I calculated the density and minimum direct gap of 11 crystals of four elements with TPSS. The program used was VASP. The results are collected in the table.

```
crystal,density (g/cm³),minimum direct gap (eV)
Bi2Sb2Te5Se (Pm),6.768,0.475
ScTaSn2O6 (Amm2),6.697,2.477
Ba2ScTaO6 (Amm2),6.996,1.437
CaGaSnH (P3m1),4.705,0.851
NaLiTa2O6 (Cmmm),6.836,2.886
Ba2ZrPbO6 (Fm-3m),7.182,2.320
Al2GaInSb4 (Amm2),4.829,0.194
NbSi2BiO8 (I-4m2),5.684,0.980
ZnGa4CdO8 (F-43m),6.199,2.033
Cd3TeSeS (P3m1),5.232,0.199
KLaHf2O6 (Amm2),7.524,3.846
```

KLaHf2O6 has a minimum direct gap of 3.846 eV. This is the largest minimum direct gap in the table. Al2GaInSb4 has the smallest minimum direct gap, at 0.194 eV. Crystals with a larger minimum direct gap tend to have a higher density as well. This is a general trend and not a strict rule. One exception can be seen when ScTaSn2O6 is compared with Ba2ScTaO6. ScTaSn2O6 has the larger minimum direct gap, 2.477 eV against 1.437 eV. But its density is lower, 6.697 g/cm³ against 6.996 g/cm³. A mean minimum direct gap of 2.283 eV is found for the 7 crystals that contain oxygen. The remaining crystals give a mean of 0.430 eV.